The table lists the mean nearest-neighbour distance and surface energy of 9 films with (100) faces that contain silicon, all calculated with MACE-MPA-0 in MACE.

```
crystal,crystal structure,film,mean nearest-neighbour distance (Å),surface energy (J/m²)
Li2CdSiO4(100),C2/m,14.4 Å,1.914,0.5
PtIrSiGe(100),Pmn2_1,3.6 Å,2.411,1.0
Si5C(100),Imm2,5.3 Å,2.019,1.1
LaRhSi3(100),I4mm,6.4 Å,2.544,1.1
ThCu2Si2(100),P4/nmm,8.2 Å,2.512,1.3
WSiGe(100),Cmcm,9.3 Å,2.574,1.6
ZrHfSi2(100),P2_1/m,5.3 Å,2.617,1.9
TaWSi4(100),C2/m,12.0 Å,2.589,2.0
HfSi2(100),Cmcm,5.5 Å,2.520,2.1
```

- The surface energy ranges from 0.5 J/m² for Li2CdSiO4(100) to 2.1 J/m² for HfSi2(100).
- On the whole, the mean nearest-neighbour distance is larger where the surface energy is higher.
- An exception is HfSi2(100): its surface energy is higher than that of WSiGe(100) (2.1 J/m² against 1.6 J/m²), yet its mean nearest-neighbour distance is smaller (2.520 Å against 2.574 Å).